Calculated band gap and mean nearest-neighbour distance for films that contain aluminium

The table lists band gap and mean nearest-neighbour distance for 11 films that contain aluminium. All values were calculated with r2SCAN in VASP 6.6.1.

| crystal | crystal structure | film | band gap (eV) | mean nearest-neighbour distance (Å) |
|---|---|---|---|---|
| AlIn2AsP2(010) | Cm | 10.3 Å | 1.38 | 2.43 |
| AlAs(001) | Pa-3 | 10.4 Å | 1.64 | 2.40 |
| NbAl6W(010) | C2/m | 3.9 Å | 0.00 | 2.60 |
| Al2GaAs2P(010) | Imm2 | 5.9 Å | 0.78 | 2.39 |
| Al2Pt(110) | antifluorite | 6.3 Å | 0.00 | 2.50 |
| Al2Ru(100) | I4/mmm | 15.6 Å | 0.00 | 2.56 |
| Al2B3As5(100) | C2 | 8.2 Å | 0.88 | 2.18 |
| AlGa4As5(100) | Imm2 | 4.0 Å | 1.99 | 2.39 |
| NbAlO4(010) | P2_12_12 | 4.9 Å | 2.95 | 1.83 |
| AlInAs2(100) | Pmn2_1 | 4.2 Å | 2.03 | 2.45 |
| TiAlNi2(110) | Heusler | 8.2 Å | 0.00 | 2.45 |

NbAl6W(010) has the largest mean nearest-neighbour distance in the table, 2.60 Å. NbAlO4(010) has the smallest mean nearest-neighbour distance, 1.83 Å. Mean nearest-neighbour distance and band gap run in opposite directions, as a rule. A larger mean nearest-neighbour distance mostly comes with a smaller band gap. Exceptions exist. Take AlInAs2(100): its mean nearest-neighbour distance, 2.45 Å, is larger than that of Al2GaAs2P(010), 2.39 Å. Yet its band gap, 2.03 eV, is larger than that of Al2GaAs2P(010), 0.78 eV. AlIn2AsP2(010) and TiAlNi2(110) match in mean nearest-neighbour distance (2.43 Å, 2.45 Å) but not in band gap (1.38 eV, 0.00 eV).